**Table of crystals of space group Pmm2 that contain cobalt with their computed densities of states near the Fermi level**

What you see in the table are the densities of states near the Fermi level of 8 crystals of space group Pmm2 that contain cobalt, calculated with r2SCAN using VASP. The geometry of each crystal comes from an earlier relaxation with PBEsol. The mean atomic mass is just the formula's atomic masses averaged, so it is not an output of the calculations.

```
crystal,mean atomic mass (u),DOS within 0.2 eV of the Fermi level (states/eV per atom)
MnCoB4,26.19,0.245
TiNbAl2Co4,53.81,0.837
CoNiSiGe,54.59,0.499
MnFe6Co,56.12,1.154
MnCoNi5Os,74.70,0.686
Fe2CoNi3Pt2,92.11,0.410
FeCoNiPt,92.14,0.818
MnFeCo2Pt4,126.12,0.547
```

Knowing the density of states near the Fermi level of a crystal here doesn't let you guess its mean atomic mass. There is no clear pattern between them. The density of states near the Fermi level spans from 0.245 states/eV per atom for MnCoB4 up to 1.154 states/eV per atom for MnFe6Co. Calculations like these do not tell us whether all of these crystals can be made, and some exist only on paper.